# Comparing elastic constant C11, shear modulus, elastic constant C12 and elastic constant C13 among crystals of space group P3m1 that contain nitrogen

For 14 crystals of space group P3m1 that contain nitrogen, the elastic constant C11, shear modulus, elastic constant C12 and elastic constant C13 were computed with SevenNet-0. The program used was SevenNet. The table summarises the results.

```
crystal     C11 (GPa)  shear modulus (GPa)  C12 (GPa)  C13 (GPa)
HfNb2CN2        422.9                96.75     232.45     268.71
HfTa2CN2        404.3                82.12     240.40     258.25
VW7N8           535.5               122.27     308.19     256.06
ZrHfNbN3        400.0                84.47     229.78     249.33
VMo7N8          484.7               128.50     270.53     246.53
TaNbN           360.0                78.75     189.51     197.89
ZrHfMoN3        274.9                13.75     241.96     165.97
Al4GaInN6       311.2                90.37     132.84     109.48
Al2Ga3InN6      293.9                84.28     127.16     103.07
YInN2           176.2                31.97      96.47      91.06
Al3P2N          141.2                37.00      77.13      76.64
ZnIn6GeN8       191.9                50.61      92.95      76.14
Al4SbPN2        104.1                22.02      46.32      65.54
Al2Ga4SbN5      210.8                33.21      90.43      34.63
```

When we compare elastic constant C12 and elastic constant C11, we find that the two tend to rise together: a higher elastic constant C12 mostly goes with a higher elastic constant C11. The tendency does not hold for every pair. Compare ZrHfMoN3 and ZrHfNbN3: ZrHfMoN3 has the higher elastic constant C12 (241.96 GPa against 229.78 GPa), while its elastic constant C11 is lower (274.9 GPa against 400.0 GPa).

One more exception can be observed. Here YInN2 shows a higher elastic constant C12 than Al2Ga4SbN5, with 96.47 GPa against 90.43 GPa, while the elastic constant C11 of YInN2 (176.2 GPa) is lower than that of Al2Ga4SbN5 (210.8 GPa). Among these crystals, the elastic constant C12 is highest for VW7N8 and lowest for Al4SbPN2, with values of 308.19 GPa and 46.32 GPa respectively.